What follows is a table of 7 crystals of the Cu3Au type together with their volume per atom, Fermi velocity, maximum atomic spin moment and degree of spin polarisation near the Fermi level, each value calculated with SCAN in VASP 6.6.1.

```
crystal  volume per atom (Å³)  mean Fermi velocity (×10⁵ m/s)  max. spin moment of an atom (μB)  degree of spin polarisation (%)
VPd3                   14.329                           2.456                               1.6                            82.61
Ni3Pt                  11.590                           2.730                               0.9                            72.78
FeNi3                  10.696                           3.982                               3.2                            54.91
FePd3                  14.186                           3.768                               3.5                            52.72
VPt3                   14.317                           3.496                               1.7                            49.15
FePt3                  14.189                           4.171                               3.5                            17.15
Fe3Ge                  12.087                           4.970                               2.6                            10.73
```

The highest Fermi velocity in this set belongs to Fe3Ge (4.970 ×10⁵ m/s), and the lowest Fermi velocity belongs to VPd3 (2.456 ×10⁵ m/s). Comparing the columns shows that a lower degree of spin polarisation near the Fermi level mostly accompanies a higher Fermi velocity, even if the pattern has exceptions. One exception is FeNi3 compared with VPt3. Although the Fermi velocity of FeNi3 is higher, at 3.982 ×10⁵ m/s against 3.496 ×10⁵ m/s, its degree of spin polarisation near the Fermi level of 54.91 % is higher than the 49.15 % of VPt3. The 4 crystals that contain iron have a mean Fermi velocity of 4.223 ×10⁵ m/s, while the remaining crystals average 2.894 ×10⁵ m/s. With one element stepping down its group through FeNi3 3.982 ×10⁵ m/s, FePd3 3.768 ×10⁵ m/s, FePt3 4.171 ×10⁵ m/s, the Fermi velocity follows no single direction.